## Crystals of space group I-42d that contain phosphorus compared by density and lattice parameter a

Below are the density and lattice parameter a of 7 crystals of space group I-42d that contain phosphorus. They come from SevenNet-l3i5 calculations in SevenNet. The column for mean atomic mass is derived from the formula rather than calculated.

| crystal | density (g/cm³) | a (Å) | mean atomic mass (u) |
|---|---|---|---|
| CuGeP2 | 4.3 | 5.353 | 50 |
| ZnGeP2 | 4.0 | 5.499 | 50 |
| Ga2AsP | 4.6 | 5.619 | 61 |
| GaInP2 | 4.4 | 5.741 | 62 |
| MgSiP2 | 2.2 | 5.741 | 29 |
| MgGeP2 | 2.9 | 5.801 | 40 |
| CdGeP2 | 4.4 | 5.824 | 62 |

The largest lattice parameter a in the table belongs to CdGeP2 (5.824 Å). The smallest lattice parameter a belongs to CuGeP2 (5.353 Å). Here, knowing the lattice parameter a says little about the mean atomic mass.